**Table of distance to the site's neighbours and density of states near the Fermi level for point defects in crystals that contain hafnium**

Below are distance to the site's neighbours and density of states near the Fermi level of 10 point defects in crystals that contain hafnium. All values were calculated with PBEsol in the unnamed plane-wave code.

```
crystal	crystal structure	defect	mean distance to neighbours (Å)	DOS within 0.4 eV of the Fermi level (states/eV per atom)
ZrHf7CN7	Cm	Cl-doped, cell of 32 atoms	2.4549	0.251
Hf3Nb2C5	R-3m	11.1% Sc	2.3009	0.278
Hf5VC2N4	Cm	Ti-doped, cell of 36 atoms	2.2025	0.315
HfTi2CN2	I4/mmm	B-doped, cell of 30 atoms	2.1964	0.323
ZrHfTi2N4	C2/m	Mo-doped, cell of 32 atoms	2.2039	0.380
HfNbTe2SeS	–	Cl-doped, sheet, cell of 36 atoms	2.6961	0.401
Hf4Co7Ge6	Im-3m	Ta-doped, cell of 34 atoms	2.7315	0.570
Hf3Si2	P4/mbm	4.17% Nb	2.7117	0.645
BaHfZn2	P4/mmm	Ta-doped, cell of 32 atoms	2.7725	0.682
HfVMo2	P2/m	12.5% Ta	2.9491	1.018
```

Of all entries, HfVMo2 with 12.5% Ta has the largest distance to the site's neighbours, 2.9491 Å, and B-doped HfTi2CN2 the smallest distance to the site's neighbours, 2.1964 Å. A larger distance to the site's neighbours generally goes with a higher density of states near the Fermi level here, though not in every case. Compare Cl-doped ZrHf7CN7 and B-doped HfTi2CN2. Cl-doped ZrHf7CN7 has a larger distance to the site's neighbours (2.4549 Å vs 2.1964 Å), but its density of states near the Fermi level is lower: 0.251 states/eV per atom vs 0.323 states/eV per atom. Crystals that contain nitrogen (4 of them) average 2.2644 Å in distance to the site's neighbours. The others average 2.6936 Å.